Computed elastic constant C11, shear modulus and c-axis lattice thermal conductivity at 300 K for a set of crystals of space group R-3m that contain nitrogen

This table reports calculated elastic constant C11, shear modulus and c-axis lattice thermal conductivity at 300 K for 6 crystals of space group R-3m that contain nitrogen. All values come from PET-MAD-S 1.6 calculations performed in UPET 0.3.1.

```
crystal    C11 (GPa)  shear modulus (GPa)  c-axis lattice thermal conductivity at 300 K (W/(m K))
Zr3Ge3N8         324                79.60                                                    10.3
ZnGeN2           444               102.43                                                     4.3
ScAl2InN4        450               151.74                                                     9.4
HfGe5N8          463               151.34                                                    16.6
MgGeN2           471               155.20                                                    17.0
SiGe5N8          530               181.48                                                    50.1
```

- The c-axis lattice thermal conductivity at 300 K ranges from 4.3 W/(m K) for ZnGeN2 to 50.1 W/(m K) for SiGe5N8.
- The data suggest a general tendency: where the elastic constant C11 is higher, the c-axis lattice thermal conductivity at 300 K is usually higher too.
- An exception is ZnGeN2. Its elastic constant C11 (444 GPa) is higher than that of Zr3Ge3N8 (324 GPa), yet its c-axis lattice thermal conductivity at 300 K, 4.3 W/(m K), is lower than the 10.3 W/(m K) of Zr3Ge3N8.